Computed volume per atom and band gap of crystals that contain sodium

I calculated volume per atom and band gap for 15 crystals that contain sodium with LDA, using SIESTA. The results are collected in the table below. The mean atomic mass is given by the formula and was not part of the calculations.

```
crystal              volume per atom (Å³)  mean atomic mass (u)  band gap (eV)
NaMgF3 (Pnma)                       10.71                 20.86          7.029
NaMgF3 (Cmcm)                       10.44                 20.86          6.884
NaPN2 (I-42d)                       10.59                 20.49          4.499
NaHS (Pbcm)                         15.34                 18.69          3.074
NaLiTe (P4/nmm)                     23.29                 52.51          2.316
Na2O (antifluorite)                 13.31                 20.66          2.135
KNaNb2O6 (R3)                       12.15                 34.39          2.013
Na2CuBr2Cl (P3m1)                   20.72                 50.80          1.876
NaLiBi2O6 (R3)                      12.44                 54.39          0.598
Na3SbSe4 (I-43m)                    24.35                 63.33          0.508
Na3N (P6_3/mmc)                     15.21                 20.74          0.000
NaAu5 (P6/mmm)                      19.69                167.97          0.000
Na3Bi (Fm-3m)                       25.91                 69.49          0.000
NaLiTe2 (P6_3/mmc)                  26.35                 71.28          0.000
NaLi2S3 (Amm2)                      17.70                 22.18          0.000
```

The largest value of volume per atom in this set, 26.35 Å³, is that of NaLiTe2. The smallest, 10.44 Å³, is that of NaMgF3 (Cmcm). As a rule, the volume per atom is smaller where the band gap is larger, though not in every case. This does not hold for NaLiTe and Na3N. Although NaLiTe has the larger band gap (2.316 eV against 0.000 eV), its volume per atom of 23.29 Å³ is larger than that of Na3N, 15.21 Å³. Averaged over the 3 crystals that contain oxygen, the volume per atom is 12.63 Å³, against 18.36 Å³ for the remaining ones. As is usual for LDA, the calculated band gaps are expected to be smaller than measured ones.